## Crystals of two elements: mean nearest-neighbour distance, basal-plane phonon-limited hole mobility at 300 K and basal-plane phonon-limited electron mobility at 300 K

Using VASP with r2SCAN+D3(BJ), we calculated the mean nearest-neighbour distance, basal-plane phonon-limited hole mobility at 300 K and basal-plane phonon-limited electron mobility at 300 K of 8 crystals of two elements. Here are the numbers. Mobilities combine HSE06 bands (VASP) with GGA electron–phonon couplings (Quantum ESPRESSO).

| crystal | structure | mean nearest-neighbour distance (Å) | basal-plane phonon-limited hole mobility at 300 K (cm²/(V s)) | basal-plane phonon-limited electron mobility at 300 K (cm²/(V s)) |
|---|---|---|---|---|
| ZnTe | R-3m | 2.641 | 85.7 | 506 |
| BS | R-3m | 1.820 | 91.2 | 195 |
| GaS | R-3m | 2.329 | 20.5 | 67 |
| AlSe | R3m | 2.442 | 13.3 | 133 |
| BTe | R-3m | 1.988 | 573.4 | 618 |
| BSe | R-3m | 1.885 | 181.6 | 510 |
| AlTe | R-3m | 2.608 | 90.6 | 79 |
| Sb2S3 | P-3m1 | 2.699 | 48.3 | 184 |

Looking at the basal-plane phonon-limited electron mobility at 300 K, BTe comes out on top with 618 cm²/(V s), and GaS comes last with 67 cm²/(V s). There is a tendency for a higher basal-plane phonon-limited electron mobility at 300 K to come with a higher basal-plane phonon-limited hole mobility at 300 K, with some exceptions. The trend does not hold for Sb2S3 and AlTe. The basal-plane phonon-limited electron mobility at 300 K is 184 cm²/(V s) for Sb2S3 and 79 cm²/(V s) for AlTe, while the basal-plane phonon-limited hole mobility at 300 K is 48.3 cm²/(V s) for Sb2S3, which is lower than the 90.6 cm²/(V s) of AlTe. We can follow one group of the periodic table in the series BS 195 cm²/(V s), BSe 510 cm²/(V s), BTe 618 cm²/(V s). With each step down, the basal-plane phonon-limited electron mobility at 300 K rises. On average, the basal-plane phonon-limited electron mobility at 300 K is 441 cm²/(V s) for the 3 crystals that contain boron and 194 cm²/(V s) for all others.